**Calculated band gap, shear modulus and bulk modulus of crystals that contain silver**

For 17 crystals that contain silver we calculated the band gap, shear modulus and bulk modulus with HSE06 in VASP, and the results are in the table below.

```json
[
  {"crystal": "Ag2Se (Pn-3m)", "band gap (eV)": 2.42, "shear modulus (GPa)": 1.16, "bulk modulus (GPa)": 35.9},
  {"crystal": "CaMgInAgSe4 (I-4)", "band gap (eV)": 2.31, "shear modulus (GPa)": 10.76, "bulk modulus (GPa)": 42.4},
  {"crystal": "AlCd2AgTe4 (I-42m)", "band gap (eV)": 1.76, "shear modulus (GPa)": 16.03, "bulk modulus (GPa)": 42.0},
  {"crystal": "AlCdAgHgTe4 (I-4)", "band gap (eV)": 1.36, "shear modulus (GPa)": 16.34, "bulk modulus (GPa)": 42.3},
  {"crystal": "AlAgHg2Te4 (I-42m)", "band gap (eV)": 0.95, "shear modulus (GPa)": 16.77, "bulk modulus (GPa)": 42.6},
  {"crystal": "AlAgTe2 (P-4m2)", "band gap (eV)": 1.45, "shear modulus (GPa)": 17.52, "bulk modulus (GPa)": 45.9},
  {"crystal": "AlAgTe2 (I-42d)", "band gap (eV)": 2.07, "shear modulus (GPa)": 17.98, "bulk modulus (GPa)": 45.3},
  {"crystal": "AgGaS2 (P3m1)", "band gap (eV)": 1.85, "shear modulus (GPa)": 18.84, "bulk modulus (GPa)": 78.3},
  {"crystal": "AlCd2AgS4 (I-42m)", "band gap (eV)": 2.50, "shear modulus (GPa)": 20.26, "bulk modulus (GPa)": 62.3},
  {"crystal": "Al2CuAgTe4 (I-4)", "band gap (eV)": 2.12, "shear modulus (GPa)": 21.55, "bulk modulus (GPa)": 46.4},
  {"crystal": "Al2GaAg3S6 (P31m)", "band gap (eV)": 2.47, "shear modulus (GPa)": 31.05, "bulk modulus (GPa)": 79.4},
  {"crystal": "AlAgS2 (P3m1)", "band gap (eV)": 2.86, "shear modulus (GPa)": 34.55, "bulk modulus (GPa)": 81.6},
  {"crystal": "Y2CuAgO4 (P-6m2)", "band gap (eV)": 3.44, "shear modulus (GPa)": 35.66, "bulk modulus (GPa)": 118.2},
  {"crystal": "Sc2CuAgO4 (P-6m2)", "band gap (eV)": 3.15, "shear modulus (GPa)": 44.73, "bulk modulus (GPa)": 138.9},
  {"crystal": "Ga2CuAgO4 (P-6m2)", "band gap (eV)": 1.71, "shear modulus (GPa)": 53.84, "bulk modulus (GPa)": 161.8},
  {"crystal": "Al2CuAgO4 (P-6m2)", "band gap (eV)": 2.45, "shear modulus (GPa)": 69.39, "bulk modulus (GPa)": 176.5},
  {"crystal": "TaAgO3 (cubic perovskite)", "band gap (eV)": 3.42, "shear modulus (GPa)": 105.79, "bulk modulus (GPa)": 227.5}
]
```

The bulk modulus ranges from 35.9 GPa for Ag2Se up to 227.5 GPa for TaAgO3. There is a rough trend that the shear modulus is higher where the bulk modulus is higher. The trend breaks for AgGaS2 and Al2CuAgTe4. AgGaS2 has a bulk modulus of 78.3 GPa and Al2CuAgTe4 one of 46.4 GPa, yet the shear modulus is 18.84 GPa for AgGaS2 and 21.55 GPa for Al2CuAgTe4, so lower for AgGaS2.